## Distance to the site's neighbours and change in volume per atom of point defects in crystals that contain copper

Calculated values of distance to the site's neighbours and change in volume per atom are reported here for 9 point defects in crystals that contain copper. They were obtained with UPET 0.3.1 at the PET-OMat-S level.

```json
[
  {"crystal": "Cu3Sn", "crystal structure": "Pmmn", "defect": "25% Bi", "mean distance to neighbours (Å)": 2.87, "change in volume (%)": 3.37},
  {"crystal": "AlCoCu2", "crystal structure": "P4mm", "defect": "Pt-doped, cell of 32 atoms", "mean distance to neighbours (Å)": 2.70, "change in volume (%)": 1.36},
  {"crystal": "Cu", "crystal structure": "fcc", "defect": "Al-doped, cell of 27 atoms", "mean distance to neighbours (Å)": 2.57, "change in volume (%)": 0.85},
  {"crystal": "Rb2TiCu2S4", "crystal structure": "P4_2/mcm", "defect": "6.25% P", "mean distance to neighbours (Å)": 2.31, "change in volume (%)": 0.38},
  {"crystal": "Co3Cu", "crystal structure": "P-6m2", "defect": "3.7% Ni", "mean distance to neighbours (Å)": 2.48, "change in volume (%)": 0.03},
  {"crystal": "Cu3Au3Sn2", "crystal structure": "Amm2", "defect": "16.7% Zn", "mean distance to neighbours (Å)": 2.91, "change in volume (%)": -0.04},
  {"crystal": "CdCu2GeTe4", "crystal structure": "I-42m", "defect": "Ga-doped, cell of 40 atoms", "mean distance to neighbours (Å)": 2.73, "change in volume (%)": -0.41},
  {"crystal": "AlCu", "crystal structure": "R-3m", "defect": "Fe-doped, cell of 32 atoms", "mean distance to neighbours (Å)": 2.66, "change in volume (%)": -0.65},
  {"crystal": "CuInS2", "crystal structure": "I-42d", "defect": "12.5% Li", "mean distance to neighbours (Å)": 2.41, "change in volume (%)": -1.55}
]
```

The data do not reveal any clear connection between the distance to the site's neighbours and the change in volume per atom. The change in volume per atom ranges from -1.55 % for CuInS2 with 12.5% Li to 3.37 % for Cu3Sn with 25% Bi.